The formation energies of 14 crystals that contain selenium were calculated with PBEsol by means of Quantum ESPRESSO 7.5. The values are reported in the table below. The mean atomic mass given in the table is not a result of the calculations but follows directly from the formula.

| crystal | mean atomic mass (u) | formation energy (eV/atom) |
|---|---|---|
| Pb3TeSeS (I4mm) | 143.37 | −0.4499 |
| BeHg4Te4Se (R3m) | 140.07 | −0.1227 |
| Zn2Hg6Te6SeS (R3m) | 138.18 | −0.1927 |
| In2HgSe4 (Aem2) | 106.59 | −0.4219 |
| Ta3NbSe10 (Pm) | 101.82 | −0.3849 |
| ZnCd3TeSe3 (P3m1) | 95.89 | −0.5162 |
| TiSnSe4 (P222_1) | 80.41 | −0.5270 |
| Zn5Te2SeS2 (R3m) | 72.52 | −0.5574 |
| LiInSe2 (R-3m) | 69.93 | −0.8097 |
| Be3Hg2SeS4 (R3m) | 63.54 | −0.5491 |
| ZrCdSeO2 (P4/mmm) | 62.92 | −1.7916 |
| Zn2SeS (F-43m) | 60.45 | −0.7322 |
| Fe4SeS5 (C2) | 46.27 | −0.5369 |
| Mg3CdSeS3 (P3m1) | 45.06 | −1.1739 |

The mean atomic mass and the formation energy are broadly related in the same sense, a higher mean atomic mass usually going with a higher formation energy. An exception is provided by LiInSe2 and Fe4SeS5. The mean atomic mass is higher for LiInSe2, at 69.93 u compared with 46.27 u, yet the formation energy of LiInSe2 is lower, at −0.8097 eV/atom compared with −0.5369 eV/atom. Pb3TeSeS and Zn2Hg6Te6SeS constitute a further case in which the tendency is not obeyed. Despite the higher mean atomic mass of Pb3TeSeS (143.37 u, as against 138.18 u), the formation energy calculated for Pb3TeSeS, −0.4499 eV/atom, is lower than the −0.1927 eV/atom of Zn2Hg6Te6SeS. For Be3Hg2SeS4 and ZrCdSeO2 the mean atomic mass is practically the same, 63.54 u against 62.92 u. The formation energy, however, is −0.5491 eV/atom in the one case and −1.7916 eV/atom in the other. Of the crystals listed, 3 contain cadmium. Their mean formation energy is −1.1606 eV/atom, against −0.4804 eV/atom for the others.

Whether each of these crystals can actually be made is not established by such calculations. Some are known only as computed structures.